Here we list band gap, transverse speed of sound, Poisson's ratio and Young's modulus for 7 crystals that contain gallium. The calculations used r2SCAN and were run in the unnamed code.

| crystal | structure | band gap (eV) | transverse speed of sound (km/s) | Poisson's ratio | Young's modulus (GPa) |
|---|---|---|---|---|---|
| Al3GaP4 | Pm | 2.0 | 4.307 | 0.26 | 129.9 |
| Al3GaCo4 | Im-3m | 0.0 | 4.215 | 0.24 | 312.4 |
| ScGaO3 | R3c | 4.7 | 4.050 | 0.31 | 219.0 |
| Al5Ga3As4P4 | Cm | 0.7 | 3.595 | 0.24 | 115.3 |
| HfZn2Ga | P4/mmm | 0.0 | 2.780 | 0.23 | 187.5 |
| LiGaTe2 | I-42d | 2.1 | 1.781 | 0.29 | 37.5 |
| AlGaHgSe2 | C2/m | 1.8 | 1.391 | 0.27 | 26.7 |

The table shows a trend. Where the Poisson's ratio is higher, the band gap is mostly larger. Compare AlGaHgSe2 and Al3GaP4. AlGaHgSe2 has the higher Poisson's ratio, 0.27 against 0.26. But its band gap is smaller, 1.8 eV against 2.0 eV.